This table gives calculated values of the band gaps for 8 crystals that contain lutetium. The calculations were carried out with SCAN in VASP. The crystal structures were relaxed beforehand with a different method, PBE. The column for mean atomic mass comes from the chemical formula alone and not from the calculations. Whether all of these crystals can be prepared is not something calculations of this kind can show. Some of them have so far been described only in theory.

| crystal | structure | band gap (eV) | mean atomic mass (u) |
|---|---|---|---|
| LuMn6Ge2Sn4 | P6/mmm | 0.0 | 86.5 |
| Lu2Si2O7 | C2/m | 5.3 | 47.1 |
| LuTaO4 | P-4m2 | 2.5 | 70.0 |
| LaLuIr6B4 | P6/mmm | 0.0 | 125.9 |
| LuYIr6B4 | P6/mmm | 0.0 | 121.7 |
| Lu2YBi3O9 | P31m | 2.4 | 80.7 |
| LuBO3 | R-3c | 5.8 | 46.8 |
| LuNbO4 | P-4m2 | 2.2 | 55.3 |

A higher mean atomic mass usually goes together with a smaller band gap in this table. Not every pair follows this rule. With 70.0 u against 55.3 u, LuTaO4 has a higher mean atomic mass than LuNbO4, but its band gap is larger: 2.5 eV compared with 2.2 eV. Grouping the table shows a difference in band gap: a mean of 3.6 eV for the 5 crystals that contain oxygen, and 0.0 eV for the rest.